## The outward shift of the neighbours and maximum shift of a host atom of molybdenum vacancies from calculation

Listed in the table are the outward shift of the neighbours and maximum shift of a host atom of 11 molybdenum vacancies, computed with SevenNet-0 using the SevenNet code.

```
crystal      crystal structure                                                                             defect  mean outward shift of neighbours (Å)  max. shift of a host atom (Å)
Al2WMo5                  P-4m2                                         Mo vacancy (site 1 of 2), cell of 31 atoms                                 0.008                            0.1
MoS2                         –                                                Mo vacancy, sheet, cell of 35 atoms                                 0.007                            0.1
WMo                       Cmmm                                                       Mo vacancy, cell of 31 atoms                                -0.061                            0.1
AlPtMo6                   Pm-3                                                       Mo vacancy, cell of 31 atoms                                -0.011                            0.1
Nb3MoN4                   Pmm2                                                       Mo vacancy, cell of 31 atoms                                 0.074                            0.1
NbW3Mo3                    R3m                          Mo vacancy (next to 3 Mo, 3 Nb and 2 W), cell of 27 atoms                                -0.077                            0.2
NbMoN2                   P-6m2                                                       Mo vacancy, cell of 35 atoms                                 0.087                            0.2
NbMo3As4                    Pm  Mo vacancy (site 3 of 3), −1% biaxial strain in the (001) plane, cell of 31 atoms                                -0.030                            0.2
Nb3Mo5N8                  Pmm2                                         Mo vacancy (site 4 of 4), cell of 31 atoms                                 0.029                            0.2
Ta2WMoN4                 P-6m2                                                       Mo vacancy, cell of 31 atoms                                 0.036                            0.2
Ba3SrMo4O16                 P1                                         Mo vacancy (site 3 of 4), cell of 23 atoms                                -0.018                            2.0
```

There is no obvious tendency connecting outward shift of the neighbours and maximum shift of a host atom in this table, so one cannot be used to guess the other. Averaged over the 4 crystals that contain nitrogen, the outward shift of the neighbours is 0.056 Å. For the remaining crystals the average is -0.026 Å.